Results for crystals that contain oxygen: volume per atom and density of states near the Fermi level

The following table gives calculated values for 7 crystals that contain oxygen: the volume per atom and density of states near the Fermi level, obtained with SCAN in GPAW 26.7.0. The mean atomic mass is not a result of the calculations. It follows directly from the chemical formula.

| crystal | volume per atom (Å³) | DOS within 0.2 eV of the Fermi level (states/eV per atom) | mean atomic mass (u) |
|---|---|---|---|
| CsGaSeO (Pmm2) | 25.407 | 0.12 | 74.40 |
| BaScO3 (cubic perovskite) | 14.560 | 1.07 | 46.06 |
| BaNbO3 (cubic perovskite) | 13.744 | 0.25 | 55.65 |
| BaTaO3 (cubic perovskite) | 13.686 | 0.24 | 73.26 |
| CdO (rock salt) | 12.977 | 0.01 | 64.20 |
| Sr2HfRuO6 (I4/m) | 12.829 | 0.27 | 55.08 |
| LiNiO2 (R-3m) | 8.384 | 0.50 | 24.41 |

Of the crystals in the table, BaScO3 has the highest density of states near the Fermi level (1.07 states/eV per atom) and CdO has the lowest density of states near the Fermi level (0.01 states/eV per atom). As a tendency, a higher mean atomic mass goes with a lower density of states near the Fermi level. A few crystals may depart from it.

Not every pair follows the tendency. CsGaSeO has the higher mean atomic mass (74.40 u, compared with 64.20 u for CdO), yet its density of states near the Fermi level is higher (0.12 states/eV per atom, compared with 0.01 states/eV per atom). A mean density of states near the Fermi level of 0.52 states/eV per atom is found for the 3 crystals that contain barium, against 0.23 states/eV per atom for the remaining ones.